### Calculated Young's modulus, volume per atom, formation energy and maximum zone-centre phonon frequency without LO shift of crystals that contain tantalum

The table below lists the Young's modulus, volume per atom, formation energy and maximum zone-centre phonon frequency without LO shift of 9 crystals that contain tantalum, all calculated with MACE-MPA-0 in MACE.

| crystal | structure | Young's modulus (GPa) | volume per atom (Å³) | formation energy (eV/atom) | max. phonon at Γ, no LO shift (cm⁻¹) |
|---|---|---|---|---|---|
| Ta3Nb3Pb2 | R32 | 152.8 | 19.1 | 0.161 | 136.45 |
| TiTaAl2 | Pmmm | 180.2 | 16.3 | -0.336 | 297.23 |
| Ba2TiTaO6 | Fm-3m | 219.2 | 13.8 | -3.165 | 625.19 |
| TaAl3Rh2 | P4mm | 161.1 | 14.6 | -0.672 | 359.20 |
| TiTaSi2 | Cmmm | 171.1 | 15.1 | -0.384 | 354.68 |
| Hf2TiTaSi4 | Pmmm | 121.7 | 16.4 | -0.393 | 370.20 |
| TaW | Cmmm | 258.0 | 17.0 | -0.071 | 179.54 |
| TaV6N7 | R-3 | 186.4 | 8.9 | -1.029 | 546.92 |
| TaNb4C5 | C2/m | 471.7 | 11.4 | -0.569 | 648.67 |

Of all the crystals in the table, TaNb4C5 has the highest maximum zone-centre phonon frequency without LO shift, at 648.67 cm⁻¹, and Ta3Nb3Pb2 the lowest maximum zone-centre phonon frequency without LO shift, at 136.45 cm⁻¹. The formation energy runs against the maximum zone-centre phonon frequency without LO shift here. In most pairs of crystals, the one with the higher maximum zone-centre phonon frequency without LO shift has the lower formation energy. TaNb4C5 and TaV6N7 are an example that does not fit. Although the maximum zone-centre phonon frequency without LO shift of TaNb4C5 is higher (648.67 cm⁻¹, versus 546.92 cm⁻¹ for TaV6N7), its formation energy is higher (-0.569 eV/atom, versus -1.029 eV/atom).